We calculated the minimum direct gaps of 17 crystals of space group Cm with r2SCAN in GPAW, and the table summarizes the results. Before these calculations, the structures were relaxed with a different method, PBEsol. The mean atomic mass in the table is not a result of the calculations. It follows directly from the formula.

| crystal | minimum direct gap (eV) | mean atomic mass (u) |
|---|---|---|
| Zn3CdTeSe3 | 0.898 | 84 |
| AlGa2P3 | 1.996 | 43 |
| AlInO3 | 2.797 | 38 |
| AlGa3O6 | 3.478 | 33 |
| Al2InN3 | 2.133 | 35 |
| Ga5InN6 | 1.765 | 46 |
| Cd4Se3S | 1.211 | 90 |
| Y3Al5N8 | 3.002 | 32 |
| AlGa5N6 | 2.872 | 38 |
| Al4In2As5P | 1.746 | 62 |
| Ga3In3Sb2P4 | 0.615 | 77 |
| KPTeH2O3 | 3.555 | 31 |
| Ga2PN | 0.176 | 46 |
| GeSnTe2 | 0.362 | 112 |
| NaPTeH2O3 | 3.411 | 29 |
| Al3InO6 | 2.326 | 29 |
| Ge3SnSe4 | 0.188 | 82 |

KPTeH2O3 has the largest minimum direct gap in the table (3.555 eV), and Ga2PN the smallest (0.176 eV). Crystals with a higher mean atomic mass mostly have a smaller minimum direct gap, though this is a tendency and not a strict rule. Compare Cd4Se3S with Ga2PN. Although Cd4Se3S has the higher mean atomic mass (90 u versus 46 u), its minimum direct gap of 1.211 eV is larger than the 0.176 eV of Ga2PN. Of the crystals in the table, 5 contain oxygen. Their mean minimum direct gap is 3.113 eV, while the others average 1.414 eV.